### Overview of the electron affinity, band gap and ionisation energy of films that contain sulfur

The following table contains calculated electron affinity, band gap and ionisation energy for 12 films that contain sulfur. The calculations were done with PBE in GPAW with local orbitals. All calculations used structures that had previously been relaxed with PBEsol.

| crystal | crystal structure | film | electron affinity (eV) | band gap (eV) | ionisation energy (eV) |
|---|---|---|---|---|---|
| ZnBeS2(11-20) | R3m | 3.6 Å | 2.4 | 4.044 | 6.4 |
| TiS2(110) | I-42d | 5.7 Å | 5.4 | 0.984 | 6.4 |
| ZrTiS4(010) | P2_1/m | 3.7 Å | 4.9 | 1.368 | 6.2 |
| VBS4(100) | I-4 | 5.1 Å | 5.3 | 0.422 | 5.7 |
| HgS(11-20) | wurtzite | 4.2 Å | 3.9 | 1.650 | 5.6 |
| CuInS2(110) | I-42d | 3.9 Å | 3.7 | 1.483 | 5.2 |
| Na2YBiS4(11-20) | – | 8 Å, Y at the surface | 2.4 | 2.721 | 5.1 |
| GaCuSeS(010) | Cc | 11.5 Å | 3.9 | 1.154 | 5.0 |
| Na2BiSbS4(11-20) | – | 8 Å, Sb at the surface | 3.1 | 1.717 | 4.8 |
| NaBiSeS(11-20) | R3m | 8.2 Å | 3.1 | 1.671 | 4.8 |
| NaBiS2(11-20) | – | 8 Å, Bi at the surface | 3.0 | 1.810 | 4.8 |
| Na2Zn2S3(010) | P2_1/c | 3.5 Å | 2.1 | 2.609 | 4.7 |

Of the crystals in the table, ZnBeS2(11-20) has the largest band gap (4.044 eV) and VBS4(100) the smallest (0.422 eV). Crystals with a larger electron affinity tend to have a smaller band gap, although the trend is not without exceptions. This does not hold for ZnBeS2(11-20) and Na2Zn2S3(010). Although the electron affinity of ZnBeS2(11-20) is larger (2.4 eV compared with 2.1 eV), its band gap of 4.044 eV is larger than the 2.609 eV of Na2Zn2S3(010).